For 6 point defects in crystals that contain tantalum we collect here the gap between filled and empty levels and distance to the site's neighbours, obtained from calculations with HSE06 in VASP 6.6.1.

| crystal | crystal structure | defect | gap between filled and empty levels (eV) | mean distance to neighbours (Å) |
|---|---|---|---|---|
| Ba3SrTa2O9 | P6_3/m | Se-doped, cell of 30 atoms | 3.4 | 2.7967 |
| Ba5Ta4O15 | P-3m1 | As-doped, cell of 24 atoms | 0.0 | 2.6008 |
| Sr2TaAlO6 | Fm-3m | 16.7% S | 5.1 | 2.5438 |
| TaP | I4_1md | 25% Nb | 0.1 | 2.5206 |
| TaInO4 | P2/c | Zn-doped, cell of 24 atoms | 0.0 | 2.1286 |
| Ta2O5 | Pmmn | 25% Cr | 2.1 | 1.9195 |

No clear connection between the gap between filled and empty levels and the distance to the site's neighbours emerges from these data.